Calculated with optB86b-vdW in VASP 6.6.1: volume per atom, maximum atomic spin moment and formation energy of 15 crystals that contain manganese. Mean atomic masses come from the formulas, not from the calculations.

```
crystal                volume per atom (Å³)  mean atomic mass (u)  max. spin moment of an atom (μB)  formation energy (eV/atom)
MnFePt6 (P4/mmm)                      14.79                160.16                               3.7                     −0.2496
MnNiGe (P6_3/mmc)                     12.40                 62.09                               2.7                     −0.2192
MnFeNi2Ge2 (P-3m1)                    12.19                 62.24                               3.0                     −0.2004
Mn3GaCo3Si (P4mm)                     11.24                 54.93                               2.0                     −0.1709
MnFePd6 (P4/mmm)                      14.45                 93.66                               3.8                     −0.1406
MnNi4Ge3 (Im-3m)                      12.30                 63.45                               3.3                     −0.1389
MnFeNi6 (P4/mmm)                      10.94                 57.87                               3.2                     −0.0906
Mn3SnC (Pm-3m)                        11.60                 59.11                               1.1                     −0.0872
Mn3CdTe4 (P-3m1)                      24.32                 98.45                               4.0                     −0.0811
MnCo5Pt2 (I4/mmm)                     12.13                 92.47                               2.9                     −0.0489
Mn2Ni (P4/nmm)                        10.56                 56.19                               0.9                     −0.0041
Mn3GaCo3Sn (P4mm)                     12.55                 66.26                               2.7                      0.0257
MnFeCo6 (P4/mmm)                      10.53                 58.05                               2.5                      0.0542
Mn3GaCo3Pb (P4mm)                     13.31                 77.32                               3.1                      0.1943
MgMnBi (half-Heusler)                 23.18                 96.07                               3.5                      0.2063
```

4.0 μB for Mn3CdTe4 is the largest maximum atomic spin moment listed. The smallest is 0.9 μB, for Mn2Ni. As a rule, where the maximum atomic spin moment is larger, the mean atomic mass is higher too. MnFeNi6 and Mn3GaCo3Sn go against this. MnFeNi6 has the larger maximum atomic spin moment (3.2 μB against 2.7 μB), yet its mean atomic mass is lower: 57.87 u against 66.26 u. Down the group the maximum atomic spin moment shows no consistent rise or fall: MnFeNi6 3.2 μB, MnFePd6 3.8 μB, MnFePt6 3.7 μB.